# Calculated transverse speed of sound, shear modulus and volume per atom for crystals that contain silicon

For 9 crystals that contain silicon, the table gives the transverse speed of sound, shear modulus and volume per atom as calculated with PBEsol in the unnamed plane-wave code.

| crystal | structure | transverse speed of sound (km/s) | shear modulus (GPa) | volume per atom (Å³) |
|---|---|---|---|---|
| W2MoSi6 | C222 | 4.253 | 159 | 13.28 |
| TiV2Si6 | C222 | 5.697 | 148 | 12.88 |
| OsSi | CsCl type | 3.144 | 142 | 12.63 |
| LiCoIrSi | R-3m | 3.390 | 124 | 10.98 |
| V2CoNi2Si4 | P3m1 | 3.510 | 67 | 13.21 |
| HfNbSi2 | R-3m | 2.721 | 58 | 17.50 |
| Si2Sn | Cm | 3.299 | 43 | 24.32 |
| ZnAlGaSiAs4 | I-4 | 3.038 | 43 | 22.02 |
| SiGe2Sn | P-4m2 | 2.880 | 41 | 24.65 |

At 5.697 km/s, the transverse speed of sound of TiV2Si6 is the highest in the table. At 2.721 km/s, that of HfNbSi2 is the lowest. Crystals with a higher transverse speed of sound mostly have a higher shear modulus as well. Not all crystals follow this. V2CoNi2Si4 has a higher transverse speed of sound than OsSi (3.510 km/s against 3.144 km/s) but a lower shear modulus (67 GPa against 142 GPa).